**Table of point defects in crystals that contain oxygen with their maximum gap near the Fermi level and change in volume per atom**

The table lists the maximum gap near the Fermi level and change in volume per atom of 10 point defects in crystals that contain oxygen, calculated with r2SCAN in VASP.

| crystal | crystal structure | defect | max. gap near the Fermi level (eV) | change in volume (%) |
|---|---|---|---|---|
| BaAlBO3F2 | P-62c | 25% La | 6.93 | -1.41 |
| CsHSO4 | P2_1/c | K-doped, cell of 28 atoms | 6.35 | -4.11 |
| LaAlO3 | Imma | 12.5% Ca | 4.39 | -0.63 |
| CaBi2O4 | Imma | Ge-doped, cell of 28 atoms | 2.08 | -3.77 |
| KNbO3 | Amm2 | Cl-doped, cell of 40 atoms | 2.00 | 2.72 |
| TiSi2GeO8 | Immm | N-doped, cell of 36 atoms | 1.75 | 0.70 |
| TiO2 | Pbcn | Pd-doped, cell of 24 atoms | 1.51 | 0.45 |
| BaCu2O2 | I4_1/amd | 25% H | 1.46 | 0.30 |
| AlCuO2 | P6_3/mmc | Pt-doped, cell of 32 atoms | 1.32 | 0.61 |
| MgTiO3 | R-3 | 16.7% P | 0.90 | 19.88 |

The smallest change in volume per atom belongs to K-doped CsHSO4 (-4.11 %), the largest change in volume per atom to MgTiO3 with 16.7% P (19.88 %). In most cases, a crystal with a larger maximum gap near the Fermi level shows a smaller change in volume per atom. The tendency does not hold for Cl-doped KNbO3 and BaCu2O2 with 25% H. Although Cl-doped KNbO3 has a larger maximum gap near the Fermi level (2.00 eV against 1.46 eV), its change in volume per atom is larger than that of BaCu2O2 with 25% H (2.72 % against 0.30 %).